Using CP2K 2026.2 with PBE, the band gaps were calculated for 11 crystals of three elements, and the table below presents them side by side. Before these calculations, the crystal structures had been relaxed with a different method, namely PBEsol. The mean atomic mass requires no calculation of the crystal at all, since it follows from the formula.

```
crystal   structure  mean atomic mass (u)  band gap (eV)
MgMoO4         Cmcm                    31          3.925
Al5B3N8          Pm                    17          3.894
Al7InN8      P4/mmm                    26          2.234
AlCoO3          R-3                    27          1.346
Si2SnC3        P3m1                    35          0.827
Pb6SeS5       P-3m1                   124          0.157
Ni2BiAs       P-6m2                   100          0.000
CdRuAs2         R3m                    91          0.000
ScVSi4         F222                    35          0.000
Al4Pt3Ir         R3                   111          0.000
ZrHfC2         Pmmn                    73          0.000
```

On the whole, the mean atomic mass and the band gap move in opposite directions: where the mean atomic mass is higher, the band gap is mostly smaller, with some exceptions. A counterexample is provided by Pb6SeS5, whose mean atomic mass of 124 u is higher than the 91 u of CdRuAs2, while its band gap (0.157 eV) is nevertheless larger than the 0.000 eV of CdRuAs2. Another case runs against the tendency too. The mean atomic mass of MgMoO4 is higher than that of Al7InN8, 31 u as against 26 u, but MgMoO4 shows a larger band gap, 3.925 eV as opposed to 2.234 eV.